Computed minimum optical phonon frequency, mean nearest-neighbour distance and density of states near the Fermi level of crystals that contain platinum

For 17 crystals that contain platinum, the minimum optical phonon frequency, mean nearest-neighbour distance and density of states near the Fermi level listed in the table are results of calculations carried out with VASP 6.6.1 at the PBE level.

```
crystal        structure  min. optical phonon at Γ (cm⁻¹)  mean nearest-neighbour distance (Å)  DOS within 0.2 eV of the Fermi level (states/eV per atom)
PtMoSi      half-Heusler                              210                               2.5640                                                      1.323
MnPt              P4/mmm                              175                               2.7192                                                      0.390
Zn2Pt       antifluorite                              158                               2.5882                                                      0.290
Li2GaPt            F-43m                              145                               2.6265                                                      0.345
PtSn2           fluorite                              121                               2.8375                                                      0.363
NiPt2           fluorite                              120                               2.4956                                                      1.250
LiPt3         Cu3Au type                              113                               2.7413                                                      0.621
LuPtBi      half-Heusler                              113                               2.8870                                                      0.080
Pd2Pt             I4/mmm                              110                               2.7883                                                      2.102
PtIrWMo             Pmm2                              104                               2.7533                                                      0.520
PtRu4             I4/mmm                               96                               2.6337                                                      0.975
TaAl2Pt           I4/mmm                               93                               2.8154                                                      0.589
HfPtRuSi2          I-4m2                               77                               2.4756                                                      0.365
Sc2ZnPt          Heusler                               68                               2.8750                                                      0.586
CoPt3Si3Ge            Pm                               56                               2.4027                                                      0.304
NiPtTe2            P-3m1                               45                               2.7171                                                      0.652
ZrPtP2            P4/nmm                              -93                               2.6347                                                      0.493
```

Across the table, the density of states near the Fermi level and the minimum optical phonon frequency appear largely unrelated. Of the crystals in the table, PtMoSi has the highest minimum optical phonon frequency, at 210 cm⁻¹, while ZrPtP2 has the lowest, at -93 cm⁻¹. In the table of phonon frequencies, negative values denote imaginary frequencies, and their presence indicates that the structure is not stable in this form.